For this exercise I calculated the volume per atom and density of 10 crystals of space group P4/mmm with SevenNet-0, running SevenNet, and collected the results in the table below. The formula alone fixes the mean atomic mass, so this column does not depend on the calculations.

```
crystal    volume per atom (Å³)  density (g/cm³)  mean atomic mass (u)
Ba3ZnP2S                   34.0             3.98                 81.63
Sr2NbPbO6                  15.2             6.24                 57.13
BaZr2SnO6                  15.1             5.89                 53.45
Nb2CrFe                    14.4             8.49                 73.41
BaNb2SnO6                  14.1             6.36                 53.78
SrZnSn2O6                  13.5             5.99                 48.64
Zn2NiPd                    13.4             9.15                 73.97
Sc2ZrPbO6                  13.0             6.18                 48.43
MnAl2Ni                    12.3             5.67                 41.90
TiVN2                       9.2             5.71                 31.71
```

The largest volume per atom in the table belongs to Ba3ZnP2S (34.0 Å³), the smallest to TiVN2 (9.2 Å³). I see a tendency for volume per atom and mean atomic mass to go up together, with some exceptions. Not every pair fits. The mean atomic mass of BaZr2SnO6 is lower than that of Zn2NiPd (53.45 u against 73.97 u), although the volume per atom of BaZr2SnO6 is larger (15.1 Å³ against 13.4 Å³). The volume per atom of SrZnSn2O6 (13.5 Å³) is close to that of Zn2NiPd (13.4 Å³). Their mean atomic masses, 48.64 u and 73.97 u, differ clearly.